Here we compare band gap and layer spacing for 8 sheets that contain carbon. The values come from calculations with LDA, run in CP2K 2026.2.

```
crystal	form	band gap (eV)	layer spacing (Å)
GeC	5 layers	0.45	3.5075
Si3C5	2 layers	0.58	5.8360
Si2CO2	3 layers	2.67	6.0572
B2TeC	2 layers	0.00	6.2500
Ti2Te2C	2 layers	0.00	6.4429
GePbTeC	3 layers	0.00	8.9437
Si2SnC3	2 layers	0.00	9.5209
YCI	2 layers	0.00	10.2769
```

In most cases, the layer spacing is smaller when the band gap is larger. This is a tendency, not a law. Take Si2CO2 and GeC. Si2CO2 has the larger band gap, 2.67 eV against 0.45 eV. But its layer spacing is larger, 6.0572 Å against 3.5075 Å. Layer spacing spans from 3.5075 Å for GeC to 10.2769 Å for YCI. So YCI has the largest layer spacing and GeC the smallest layer spacing.